Computed density of states near the Fermi level, maximum atomic spin moment and Fermi velocity across crystals of the CsCl type

The table below lists the density of states near the Fermi level, maximum atomic spin moment and Fermi velocity of 6 crystals of the CsCl type, all calculated with PBE in CP2K. Before these calculations, all structures were relaxed with PBEsol.

| crystal | DOS within 0.2 eV of the Fermi level (states/eV per atom) | max. spin moment of an atom (μB) | mean Fermi velocity (×10⁵ m/s) |
|---|---|---|---|
| TiCu | 1.8 | 0.82 | 2.059 |
| TiAu | 1.3 | 0.85 | 2.780 |
| ZrCu | 1.3 | 0.00 | 3.050 |
| CoRu | 1.5 | 1.41 | 3.520 |
| CoCu | 0.8 | 1.62 | 3.611 |
| HfCo | 0.6 | 1.13 | 4.650 |

CoCu comes out with the largest maximum atomic spin moment, at 1.62 μB, while ZrCu has the smallest maximum atomic spin moment, at 0.00 μB. There is a rough trend that the Fermi velocity is higher where the maximum atomic spin moment is larger. The trend breaks for TiCu and ZrCu. TiCu has a maximum atomic spin moment of 0.82 μB and ZrCu one of 0.00 μB, yet the Fermi velocity is 2.059 ×10⁵ m/s for TiCu and 3.050 ×10⁵ m/s for ZrCu, so lower for TiCu. Looking at the 3 crystals that contain cobalt, their maximum atomic spin moment averages 1.39 μB. The other crystals average 0.56 μB.